Ionisation energy, electron affinity and minimum direct gap of films with (11-20) faces

The following ionisation energy, electron affinity and minimum direct gap values were obtained from VASP calculations with PBEsol. The set comprised 6 films with (11-20) faces. Before these calculations, all structures were relaxed with r2SCAN.

| crystal | crystal structure | film | ionisation energy (eV) | electron affinity (eV) | minimum direct gap (eV) |
|---|---|---|---|---|---|
| Rb2PtC2(11-20) | P-3m1 | 8.2 Å | 2.416 | 1.9 | 0.522 |
| BaCd2P2(11-20) | P-3m1 | 4.5 Å | 4.008 | 2.9 | 1.076 |
| CdSiSbN(11-20) | P3m1 | 7.8 Å | 4.865 | 3.9 | 0.990 |
| Si2GeSn(11-20) | P3m1 | 6.2 Å, H-capped | 5.036 | 3.3 | 2.305 |
| MgO(11-20) | wurtzite | 6.6 Å | 5.642 | 2.6 | 3.077 |
| CsGeCl3(11-20) | R3m | 11.6 Å | 5.689 | 3.0 | 2.695 |

MgO(11-20) came out with the largest minimum direct gap, 3.077 eV. At the other end, Rb2PtC2(11-20) gave 0.522 eV. A higher ionisation energy mostly went together with a larger minimum direct gap. The trend did not hold for CdSiSbN(11-20) compared with BaCd2P2(11-20). Although CdSiSbN(11-20) had the higher ionisation energy (4.865 eV versus 4.008 eV), its minimum direct gap (0.990 eV) was smaller than that of BaCd2P2(11-20) (1.076 eV).